For 10 crystals that contain lead, the density of states near the Fermi level and density were calculated with r2SCAN, using VASP 6.6.1. The results are given in the following table.

```
crystal     structure  DOS within 0.2 eV of the Fermi level (states/eV per atom)  density (g/cm³)
Cd4PbSe2S3       I4mm                                                       0.07            6.619
Ge3SnPb2        I-4m2                                                       0.10            6.706
NbPb2BiO6      P4/mmm                                                       0.19            8.866
Li4Mg2SnPb       R-3m                                                       0.20            4.402
CdCu2PbTe4      I-42m                                                       0.21            6.380
Cu2HgPbTe4      I-42m                                                       0.24            6.965
La2Cu2SnPb      P-6m2                                                       0.26            7.929
Cu3Pb            Pmmn                                                       0.28           10.556
Ag2PbPBr         Cmmm                                                       0.29            7.000
BaPbSO6         F-43m                                                       1.30            5.659
```

The density of states near the Fermi level ranges from 0.07 states/eV per atom for Cd4PbSe2S3 to 1.30 states/eV per atom for BaPbSO6. A plot of the density against the density of states near the Fermi level for these crystals would show no clear trend. The calculations do not establish that every one of these crystals can be produced. Some of them exist only on paper.